Here you find 12 single layers. For each of them, the minimum direct gap and ionisation energy were calculated with PBE0@PBE in GPAW, and the table shows the results. For the structure relaxation, PBEsol was used, which is not the method behind the values shown here.

| crystal | minimum direct gap (eV) | ionisation energy (eV) |
|---|---|---|
| CdF2 | 6.70 | 10.784 |
| LiClO4 | 9.43 | 9.697 |
| CdCl2 | 6.17 | 9.304 |
| CdBr2 | 5.28 | 8.402 |
| CaHBr | 6.25 | 7.745 |
| CaHCl | 5.92 | 7.321 |
| CdI2 | 4.39 | 7.287 |
| ZrS2 | 3.52 | 7.263 |
| GeP | 3.13 | 6.217 |
| PbO | 4.68 | 6.074 |
| Ba3SO6 | 5.15 | 5.952 |
| AlBAs2 | 2.86 | 5.792 |

With 10.784 eV, the ionisation energy of CdF2 is the highest in this table. The ionisation energy of AlBAs2, 5.792 eV, is the lowest. In most cases, the crystals whose minimum direct gap is larger are also those whose ionisation energy is higher. One exception is Ba3SO6, whose minimum direct gap of 5.15 eV is larger than the 3.52 eV of ZrS2, whilst its ionisation energy, 5.952 eV, is lower than 7.263 eV. The 4 crystals that contain cadmium have a mean ionisation energy of 8.944 eV, the others one of 7.008 eV.